### Gold-doped crystals: change in volume per atom and distance to the site's neighbours

PET-OMat-S calculations in UPET gave the change in volume per atom and distance to the site's neighbours listed here for 18 gold-doped crystals.

| crystal | crystal structure | defect | change in volume (%) | mean distance to neighbours (Å) |
|---|---|---|---|---|
| Zn3HgSeS3 | P3m1 | Au-doped, cell of 32 atoms | -1.33 | 2.555 |
| SrCd2AsP | P4mm | Au-doped, cell of 30 atoms | -0.53 | 3.119 |
| Ag | hcp | Au-doped, cell of 36 atoms | 0.02 | 2.935 |
| Pt2Ge | P-62m | Au-doped, cell of 27 atoms | 0.35 | 2.905 |
| Zn2NiPd | Pmmm | Au-doped, cell of 32 atoms | 0.76 | 2.735 |
| TiOs | CsCl type | Au-doped, cell of 32 atoms | 0.88 | 2.735 |
| CoRh | R-3m | Au-doped, cell of 32 atoms | 1.03 | 2.677 |
| LiPd2Ge | Heusler | Au-doped, cell of 32 atoms | 1.08 | 2.671 |
| LiPd2Sn | Heusler | Au-doped, cell of 32 atoms | 1.13 | 2.804 |
| Fe2PtRu | P4/mmm | Au-doped, cell of 32 atoms | 1.24 | 2.724 |
| PdAs2 | Pa-3 | Au-doped, cell of 24 atoms | 1.25 | 2.617 |
| Al3Rh | Cu3Au type | Au-doped, cell of 32 atoms | 1.52 | 2.810 |
| Li2GaRh | F-43m | Au-doped, cell of 32 atoms | 1.57 | 2.677 |
| Zn2SiO4 | I-42d | Au-doped, cell of 28 atoms | 2.41 | 2.261 |
| Al2NiCu2Ag | P4mm | Au-doped, cell of 24 atoms | 2.53 | 2.659 |
| Mg3Zn2O5 | C2/m | Au-doped, cell of 30 atoms | 2.90 | 2.315 |
| TaCo4Mo | F-43m | Au-doped, cell of 24 atoms | 2.99 | 2.476 |
| Al2CuO4 | spinel | Au-doped, cell of 28 atoms | 3.27 | 2.133 |

The largest change in volume per atom belongs to Au-doped Al2CuO4 at 3.27 %, the smallest change in volume per atom to Au-doped Zn3HgSeS3 at -1.33 %. A larger distance to the site's neighbours tends to go with a smaller change in volume per atom. Au-doped Al3Rh and Au-doped Zn3HgSeS3 are an exception. With 2.810 Å against 2.555 Å, Au-doped Al3Rh has the larger distance to the site's neighbours, yet its change in volume per atom of 1.52 % is larger than the -1.33 % of Au-doped Zn3HgSeS3.